The table lists the distance to the site's neighbours and gap between filled and empty levels of 12 tellurium-doped crystals that contain sulfur. The values were calculated with r2SCAN+rVV10 in the unnamed code.

```
crystal,crystal structure,defect,mean distance to neighbours (Å),gap between filled and empty levels (eV)
CuInS2,I-42d,"Te-doped, cell of 32 atoms",2.734,0.00
ZnS,zinc blende,"Te-doped, cell of 32 atoms",2.775,1.55
HfS2,CdI2 type,"Te-doped, cell of 27 atoms",2.620,1.54
InS,Pnnm,"Te-doped, cell of 32 atoms",2.810,0.00
SnS2,CdI2 type,"Te-doped, cell of 27 atoms",2.661,1.25
Cu3AsS4,Pmn2_1,"Te-doped, cell of 32 atoms",2.516,0.00
HfSnSe2S2,P3m1,"Te-doped, cell of 24 atoms",2.851,0.60
Ga3Se2S,P3m1,"Te-doped, cell of 36 atoms",2.608,1.34
WS2,P6_3/mmc,"Te-doped, cell of 24 atoms",2.546,0.12
HfS3,P2_1/m,"Te-doped, cell of 32 atoms",2.839,1.17
BiAs2S4,P1,"Te-doped, cell of 28 atoms",2.943,0.00
GeS2,P4_2/nmc,"Te-doped, cell of 24 atoms",2.545,0.62
```

Knowing the gap between filled and empty levels of a crystal in this table says little about its distance to the site's neighbours. The smallest distance to the site's neighbours is found for Te-doped Cu3AsS4, with 2.516 Å. The largest is found for Te-doped BiAs2S4, with 2.943 Å.